For this exercise we calculated the outward shift of the neighbours, defect formation energy and maximum shift of a host atom of 8 copper vacancies in crystals that contain oxygen with PBE, using VASP, and collected the results in the table.

| crystal | crystal structure | defect | mean outward shift of neighbours (Å) | defect formation energy (eV) | max. shift of a host atom (Å) |
|---|---|---|---|---|---|
| LiCuO | C2/m | Cu vacancy (5-fold site), cell of 23 atoms | 0.777 | 0.38 | 1.2 |
| NaLiCu2O4 | P-1 | Cu vacancy (site 1 of 2), cell of 23 atoms | 0.087 | 4.58 | 1.1 |
| CaCu2O3 | Pmmn | Cu vacancy, cell of 23 atoms | 0.307 | 1.11 | 0.7 |
| CuSnO2 | Pm | Cu vacancy (site 1 of 3), cell of 23 atoms | 0.124 | 0.87 | 0.2 |
| InCuSn2O6 | R3 | Cu vacancy, cell of 39 atoms | 0.126 | 0.14 | 0.1 |
| CuScO2 | R-3m | Cu vacancy, cell of 27 atoms | 0.059 | 1.15 | 0.1 |
| Cu5Ag3O4 | P2/m | Cu vacancy (8-fold site), cell of 23 atoms | 0.011 | 0.81 | 0.1 |
| AlGaCu2O4 | P-3m1 | Cu vacancy, cell of 31 atoms | 0.053 | 1.06 | 0.1 |

Compare the maximum shift of a host atom with the outward shift of the neighbours: where one is larger, the other is usually larger too. A counterexample is found in the Cu vacancy in NaLiCu2O4 and the Cu vacancy in InCuSn2O6: 1.1 Å against 0.1 Å in maximum shift of a host atom, so the Cu vacancy in NaLiCu2O4 has the larger maximum shift of a host atom, but 0.087 Å against 0.126 Å in outward shift of the neighbours, so its outward shift of the neighbours is smaller. The outward shift of the neighbours ranges from 0.011 Å for the Cu vacancy in Cu5Ag3O4 to 0.777 Å for the Cu vacancy in LiCuO. The defect energies are for neutral defects, with atoms exchanged with the pure elements.